We use the unnamed code to calculate, with HSE06, the distance to the site's neighbours and maximum gap near the Fermi level of 9 point defects in crystals that contain silicon. The table collects the results.

| crystal | crystal structure | defect | mean distance to neighbours (Å) | max. gap near the Fermi level (eV) |
|---|---|---|---|---|
| SiN2 | Pa-3 | Ti-doped, cell of 48 atoms | 1.999 | 3.31 |
| SiC | zinc blende | O-doped, cell of 54 atoms | 2.003 | 2.06 |
| Ag2HgSiSe2S2 | C2 | Cl-doped, cell of 32 atoms | 2.095 | 0.94 |
| MgSiN2 | Pna2_1 | Cl-doped, cell of 32 atoms | 2.283 | 2.91 |
| SiS2 | – | 4.17% Ga, sheet | 2.414 | 1.94 |
| CdSiP2 | I-42d | Fe-doped, cell of 40 atoms | 2.441 | 1.83 |
| TiFe4Si3 | P4/mmm | Sn-doped, cell of 32 atoms | 2.456 | 1.10 |
| CdCuAgSiSe4 | I-4 | Zn-doped, cell of 32 atoms | 2.556 | 1.40 |
| Sr3SiO | Pnma | P-doped, cell of 40 atoms | 2.800 | 0.92 |

Of all entries, Ti-doped SiN2 shows the largest maximum gap near the Fermi level (3.31 eV), while P-doped Sr3SiO shows the smallest maximum gap near the Fermi level (0.92 eV). Crystals with a larger maximum gap near the Fermi level mostly have a smaller distance to the site's neighbours. Compare Fe-doped CdSiP2 and Cl-doped Ag2HgSiSe2S2. The maximum gap near the Fermi level of Fe-doped CdSiP2 is larger, 1.83 eV against 0.94 eV, but its distance to the site's neighbours is larger: 2.441 Å against 2.095 Å.